Data on crystals that contain selenium: formation energy, density of states near the Fermi level and volume per atom

Calculated with rev-vdW-DF2 in Quantum ESPRESSO 7.5, the formation energy, density of states near the Fermi level and volume per atom of 9 crystals that contain selenium are set out below. The mean atomic mass is not a calculated result but follows from the formula.

```
crystal             mean atomic mass (u)  formation energy (eV/atom)  DOS within 0.2 eV of the Fermi level (states/eV per atom)  volume per atom (Å³)
HfTiTe2Se2 (Pm)                   106.58                       -1.00                                                       0.33                 25.92
NbReSe2S2 (P-6m2)                  83.53                       -0.64                                                       0.73                 19.87
GaInSe2 (I4cm)                     85.62                       -0.53                                                       0.13                 25.89
PtTeSe (P3m1)                     133.88                       -0.34                                                       0.34                 22.70
PdTeSe (P3m1)                     104.33                       -0.30                                                       0.46                 22.27
Ge2BiSbSe5 (R3m)                   96.76                       -0.27                                                       0.10                 26.26
ReMoTe2Se2 (P-6m2)                115.88                       -0.14                                                       0.48                 23.27
CdGeSe (P3m1)                      88.00                       -0.09                                                       0.30                 23.38
ReTeSe (P-6m2)                    130.93                        0.11                                                       0.98                 22.87
```

There is a general tendency for a higher density of states near the Fermi level to be accompanied by a smaller volume per atom. Compare ReMoTe2Se2 with PtTeSe: the density of states near the Fermi level is 0.48 states/eV per atom for ReMoTe2Se2 and 0.34 states/eV per atom for PtTeSe, so higher for ReMoTe2Se2, whereas the volume per atom of ReMoTe2Se2, 23.27 Å³, is larger than that of PtTeSe, 22.70 Å³. The comparison of ReTeSe with PdTeSe gives a further exception. The density of states near the Fermi level is 0.98 states/eV per atom for ReTeSe and 0.46 states/eV per atom for PdTeSe, so ReTeSe has the higher density of states near the Fermi level, yet its volume per atom of 22.87 Å³ is larger than the value of 22.27 Å³ for PdTeSe. Taking the 3 crystals that contain rhenium separately gives a mean volume per atom of 22.00 Å³, while the remaining crystals average 24.40 Å³. The largest volume per atom in the table belongs to Ge2BiSbSe5, at 26.26 Å³, and the smallest to NbReSe2S2, at 19.87 Å³.